Crystals that contain tungsten and their calculated density, formation energy and mean nearest-neighbour distance

The table below lists the density, formation energy and mean nearest-neighbour distance of 15 crystals that contain tungsten, calculated with SevenNet-l3i5 in SevenNet. Whereas the other quantities were calculated, the mean atomic mass is fixed by the chemical formula.

```json
[
  {"crystal": "VWSi4", "structure": "C2/m", "mean atomic mass (u)": 57.9, "density (g/cm³)": 7.28, "formation energy (eV/atom)": -0.3955, "mean nearest-neighbour distance (Å)": 2.579},
  {"crystal": "TiWN2", "structure": "P-6", "mean atomic mass (u)": 64.9, "density (g/cm³)": 9.94, "formation energy (eV/atom)": -0.8464, "mean nearest-neighbour distance (Å)": 2.026},
  {"crystal": "CoWMoB2", "structure": "Cmmm", "mean atomic mass (u)": 72.1, "density (g/cm³)": 11.43, "formation energy (eV/atom)": -0.4054, "mean nearest-neighbour distance (Å)": 2.115},
  {"crystal": "WMoSi3Ge", "structure": "Amm2", "mean atomic mass (u)": 72.8, "density (g/cm³)": 8.56, "formation energy (eV/atom)": -0.3246, "mean nearest-neighbour distance (Å)": 2.636},
  {"crystal": "ZrTiW2Si4", "structure": "Pm", "mean atomic mass (u)": 77.4, "density (g/cm³)": 8.50, "formation energy (eV/atom)": -0.4693, "mean nearest-neighbour distance (Å)": 2.495},
  {"crystal": "W2MoC3", "structure": "Cm", "mean atomic mass (u)": 83.3, "density (g/cm³)": 13.09, "formation energy (eV/atom)": -0.2071, "mean nearest-neighbour distance (Å)": 2.197},
  {"crystal": "WMoN", "structure": "R3m", "mean atomic mass (u)": 97.9, "density (g/cm³)": 13.35, "formation energy (eV/atom)": -0.1404, "mean nearest-neighbour distance (Å)": 2.140},
  {"crystal": "TaW2N3", "structure": "P-3m1", "mean atomic mass (u)": 98.4, "density (g/cm³)": 16.08, "formation energy (eV/atom)": -0.2626, "mean nearest-neighbour distance (Å)": 2.146},
  {"crystal": "GaW3C", "structure": "Pm-3m", "mean atomic mass (u)": 126.7, "density (g/cm³)": 14.55, "formation energy (eV/atom)": 0.2473, "mean nearest-neighbour distance (Å)": 2.255},
  {"crystal": "Nb3AlPtW3", "structure": "R3", "mean atomic mass (u)": 131.5, "density (g/cm³)": 13.07, "formation energy (eV/atom)": -0.2238, "mean nearest-neighbour distance (Å)": 2.615},
  {"crystal": "LaWSb3", "structure": "Pbcm", "mean atomic mass (u)": 137.6, "density (g/cm³)": 8.72, "formation energy (eV/atom)": -0.3729, "mean nearest-neighbour distance (Å)": 2.941},
  {"crystal": "TaV2W3", "structure": "Cmmm", "mean atomic mass (u)": 139.1, "density (g/cm³)": 14.73, "formation energy (eV/atom)": -0.1143, "mean nearest-neighbour distance (Å)": 2.642},
  {"crystal": "TaWGe", "structure": "I4mm", "mean atomic mass (u)": 145.8, "density (g/cm³)": 14.73, "formation energy (eV/atom)": -0.1052, "mean nearest-neighbour distance (Å)": 2.735},
  {"crystal": "Nb2W3", "structure": "R-3m", "mean atomic mass (u)": 147.5, "density (g/cm³)": 14.56, "formation energy (eV/atom)": -0.0922, "mean nearest-neighbour distance (Å)": 2.775},
  {"crystal": "W3Mo2", "structure": "Fmmm", "mean atomic mass (u)": 148.7, "density (g/cm³)": 15.36, "formation energy (eV/atom)": -0.0177, "mean nearest-neighbour distance (Å)": 2.747}
]
```

Of the crystals in the table, LaWSb3 has the largest mean nearest-neighbour distance (2.941 Å) and TiWN2 the smallest (2.026 Å). A tendency can be observed for the mean atomic mass to be higher in crystals whose mean nearest-neighbour distance is larger, though not without exceptions.

VWSi4 departs from this tendency: its mean nearest-neighbour distance is larger than that of WMoN (2.579 Å against 2.140 Å), yet its mean atomic mass is lower (57.9 u against 97.9 u). With values of 2.636 Å and 2.615 Å, WMoSi3Ge and Nb3AlPtW3 are nearly alike in mean nearest-neighbour distance, whereas their mean atomic mass of 72.8 u and 131.5 u sets them clearly apart.